Using PBE in GPAW, we obtain the band gap and effective electron mass of 9 crystals of space group R3. The table below lists the results. Unlike the other values, the mean atomic mass follows from the formula and requires no calculation.

```
crystal,band gap (eV),electron mass (mₑ),mean atomic mass (u)
ZnPdPb2O6,0.4,1.440,68.2
Mg2ZrTiS6,1.1,1.317,38.0
Fe2SnPbO6,0.5,1.013,53.4
Sc2AlGaO6,4.5,0.606,28.3
Li2SnTeO6,1.6,0.461,35.6
AlGa2InO6,2.3,0.228,37.7
BaCdSn2O6,1.3,0.218,58.3
Cd2GeSnO6,1.1,0.162,51.2
Al2Te3,0.6,0.158,87.4
```

Sc2AlGaO6 has the largest band gap in the table, 4.5 eV, and ZnPdPb2O6 has the smallest, 0.4 eV. In most cases, a crystal with a higher mean atomic mass has a smaller band gap. Compared with Mg2ZrTiS6, BaCdSn2O6 has a higher mean atomic mass, 58.3 u against 38.0 u, but a band gap that is larger, 1.3 eV against 1.1 eV. For the crystals that contain aluminium, 3 in number, the mean band gap is 2.5 eV, while the remaining crystals average 1.0 eV.

PBE tends to give band gaps below the measured values.